We calculated the band gap and formation energy of 14 crystals of space group C2 that contain phosphorus with r2SCAN, running the calculations in VASP. The table gathers the results. The mean atomic mass in the table is not a result of the calculations. It follows directly from the chemical formula.

<table>
<tr><th>crystal</th><th>mean atomic mass (u)</th><th>band gap (eV)</th><th>formation energy (eV/atom)</th></tr>
<tr><td>B5As2P3</td><td>29.7</td><td>1.39</td><td>-0.33</td></tr>
<tr><td>Mg3Si2GeP6</td><td>32.3</td><td>0.84</td><td>-0.40</td></tr>
<tr><td>Al5As2P3</td><td>37.8</td><td>1.83</td><td>-0.70</td></tr>
<tr><td>Cu3Si2GeP6</td><td>42.1</td><td>0.00</td><td>-0.17</td></tr>
<tr><td>Zn3Si2GeP6</td><td>42.6</td><td>0.89</td><td>-0.32</td></tr>
<tr><td>Al3Ga6InSb2P12</td><td>51.2</td><td>0.00</td><td>-0.31</td></tr>
<tr><td>Cu4SiSn3P8</td><td>55.4</td><td>0.00</td><td>-0.07</td></tr>
<tr><td>Zn3CuSiSn3P8</td><td>55.7</td><td>0.00</td><td>-0.23</td></tr>
<tr><td>Ga5As2P3</td><td>59.1</td><td>1.74</td><td>-0.49</td></tr>
<tr><td>Hf3Si3P8</td><td>62.0</td><td>0.00</td><td>-0.44</td></tr>
<tr><td>Ga6Sb2AsP3</td><td>69.1</td><td>0.75</td><td>-0.35</td></tr>
<tr><td>In5As2P3</td><td>81.7</td><td>0.64</td><td>-0.38</td></tr>
<tr><td>Zn2Ge2Sb3P</td><td>84.0</td><td>0.42</td><td>-0.08</td></tr>
<tr><td>Hg2Ge2Sb3P</td><td>117.8</td><td>0.00</td><td>0.08</td></tr>
</table>

- A crystal with a larger band gap will, more often than not, have a lower formation energy.
- Zn3Si2GeP6 and Hf3Si3P8 run against this tendency. Zn3Si2GeP6 has the larger band gap of the two (0.89 eV and 0.00 eV), while its formation energy is higher (-0.32 eV/atom and -0.44 eV/atom).
- The same kind of deviation appears for Zn2Ge2Sb3P and Al3Ga6InSb2P12. Although Zn2Ge2Sb3P has the larger band gap of the two (0.42 eV versus 0.00 eV), its formation energy is higher: -0.08 eV/atom for Zn2Ge2Sb3P and -0.31 eV/atom for Al3Ga6InSb2P12.

We cannot tell from these calculations whether all of the crystals can be made. Some of them exist only on paper.